The following table gives the volume per atom, linear thermal expansion coefficient at 300 K, density and formation energy of 17 crystals of space group P3m1. Every value in it was calculated with PBEsol in Quantum ESPRESSO.

```
crystal  volume per atom (Å³)  linear thermal expansion at 300 K (×10⁻⁶/K)  density (g/cm³)  formation energy (eV/atom)
CaAlSiH                 16.72                                         14.6             2.39                       -0.43
Al2AsP                  21.62                                          3.1             3.07                       -0.50
B2PN                     8.69                                          4.2             3.18                       -0.34
GaAlP2                  20.25                                          3.6             3.25                       -0.48
BaAlSiH                 20.35                                         11.5             3.95                       -0.48
Al2GaN3                 10.79                                          3.2             4.25                       -1.18
GaBPN                   11.71                                          3.7             4.45                       -0.49
Ga3P2N                  17.09                                          6.7             4.62                       -0.25
MgZn2O3                 11.81                                          3.9             4.76                       -1.86
BaAlGeH                 20.70                                         12.6             4.77                       -0.57
Al2InN3                 12.04                                          3.4             4.84                       -0.90
In2AsP                  26.71                                          4.4             5.21                       -0.19
InAlN2                  12.92                                          3.6             5.46                       -0.66
Cd2HgS3                 25.03                                          2.7             5.77                       -0.48
ZnCdTe2                 31.07                                          6.3             5.79                       -0.36
YScGaN3                 11.58                                         10.7             5.87                       -1.30
CdHgSeS                 26.83                                          3.4             6.56                       -0.37
```

Here formation energy and linear thermal expansion coefficient at 300 K do not follow each other in any obvious way.